Effective electron mass, effective hole mass and minimum direct gap of crystals that contain aluminium

What follows are calculated effective electron mass, effective hole mass and minimum direct gap for 9 crystals that contain aluminium. I did the calculations in VASP at the MVS level. All structures had been relaxed with r2SCAN first, and I used them as they were. I added the mean atomic mass for comparison, but it comes straight from the formula rather than from the calculations.

```
crystal,electron mass (mₑ),hole mass (mₑ),minimum direct gap (eV),mean atomic mass (u)
CaAlNO (Pmc2_1),0.40,1.25,3.1,24.3
Al2BAsP2 (P3m1),0.20,0.35,1.1,33.6
AlCdNO (Pmc2_1),0.25,1.08,2.2,42.3
Al2Cu2TeS3 (C2),0.32,0.64,1.9,50.6
Al2InAsP2 (P3m1),0.34,0.34,2.9,50.9
AlGaAg2S4 (I-42m),0.26,0.64,2.1,55.1
ZnAlAsSe (R3m),0.35,0.34,2.9,61.6
Al2Ga2SbAs3 (Amm2),0.16,0.25,1.3,67.5
AlHgAsSe (R3m),0.14,0.30,1.7,95.4
```

Where the effective hole mass is larger, the mean atomic mass is mostly lower. An exception I noticed is Al2Cu2TeS3: its effective hole mass of 0.64 mₑ is above the 0.35 mₑ of Al2BAsP2, but its mean atomic mass, 50.6 u, is higher than the 33.6 u I get for Al2BAsP2.